### Results for crystals that contain boron: minimum direct gaps

The minimum direct gaps of 9 crystals that contain boron were computed at the GLLB-SC level with GPAW. The table below gives the results. Structure relaxation had been done earlier with PBE. Unlike the other columns, the mean atomic mass came from the formula rather than from the calculations.

<table>
<tr><th>crystal</th><th>structure</th><th>mean atomic mass (u)</th><th>minimum direct gap (eV)</th></tr>
<tr><td>Y3Al2BN6</td><td>P3m1</td><td>34.6</td><td>3.304</td></tr>
<tr><td>GaBP2</td><td>P3m1</td><td>35.6</td><td>1.369</td></tr>
<tr><td>Ga4B3P7</td><td>Cm</td><td>37.7</td><td>1.255</td></tr>
<tr><td>AlB5N6</td><td>R3</td><td>13.8</td><td>8.323</td></tr>
<tr><td>AlBP2</td><td>R3m</td><td>24.9</td><td>1.986</td></tr>
<tr><td>GaB2P3</td><td>Cmc2_1</td><td>30.7</td><td>0.805</td></tr>
<tr><td>AlBN2</td><td>P-4m2</td><td>16.5</td><td>5.368</td></tr>
<tr><td>B3SbAs2</td><td>Imm2</td><td>50.7</td><td>1.792</td></tr>
<tr><td>ScBN2</td><td>Pna2_1</td><td>20.9</td><td>3.619</td></tr>
</table>

The largest minimum direct gap in the table belonged to AlB5N6 (8.323 eV), the smallest to GaB2P3 (0.805 eV). Crystals with a higher mean atomic mass mostly had a smaller minimum direct gap. B3SbAs2 and GaB2P3 went against this tendency. B3SbAs2 had the higher mean atomic mass (50.7 u against 30.7 u), yet its minimum direct gap (1.792 eV) was larger than that of GaB2P3 (0.805 eV). The 4 crystals that contain nitrogen had a mean minimum direct gap of 5.154 eV. The others had a mean of 1.441 eV.